**Calculated density, band gap and mean nearest-neighbour distance of crystals of space group Imm2 that contain oxygen**

Listed are 16 crystals of space group Imm2 that contain oxygen together with their density, band gap and mean nearest-neighbour distance. The values were calculated in Quantum ESPRESSO with PBE. The mean atomic mass is included for reference. It is derived from the composition, not calculated.

| crystal | mean atomic mass (u) | density (g/cm³) | band gap (eV) | mean nearest-neighbour distance (Å) |
|---|---|---|---|---|
| Na2LiN3O6 | 15.9 | 2.050 | 2.264 | 1.55 |
| TiVO4 | 27.1 | 3.964 | 0.000 | 1.92 |
| Li4NbBi2SbO12 | 42.6 | 4.559 | 0.530 | 1.94 |
| SrCaZr2O6 | 40.6 | 4.904 | 3.713 | 2.17 |
| HfTi3O8 | 37.5 | 5.556 | 2.041 | 1.97 |
| YAl2InO6 | 35.4 | 5.661 | 2.362 | 1.96 |
| Sr2PtS2O2 | 66.6 | 5.780 | 0.000 | 2.28 |
| MgHfAl2O6 | 35.3 | 5.968 | 3.977 | 1.92 |
| CaHfAl2O6 | 36.9 | 5.972 | 4.251 | 1.95 |
| SrHfAl2O6 | 41.6 | 6.497 | 4.162 | 1.97 |
| HfTiSn2O8 | 49.3 | 6.725 | 1.878 | 2.02 |
| LuYAl2O6 | 41.4 | 6.744 | 4.627 | 1.96 |
| BaHfAl2O6 | 46.6 | 6.855 | 3.943 | 2.00 |
| ZrHfTi2Pb4O12 | 69.3 | 8.118 | 2.344 | 2.04 |
| HfTa2NbO8 | 63.4 | 8.622 | 0.000 | 2.03 |
| Hf2TiSnPb4O12 | 77.2 | 9.046 | 2.412 | 2.10 |

Crystals with a higher mean atomic mass tend, on the whole, to have a larger mean nearest-neighbour distance as well. One departure from this pattern concerns Li4NbBi2SbO12 and HfTi3O8. The mean atomic mass of Li4NbBi2SbO12 is higher (42.6 u against 37.5 u), while its mean nearest-neighbour distance is smaller (1.94 Å against 1.97 Å). With 2.28 Å, Sr2PtS2O2 shows the largest mean nearest-neighbour distance of the set, while Na2LiN3O6, with 1.55 Å, shows the smallest.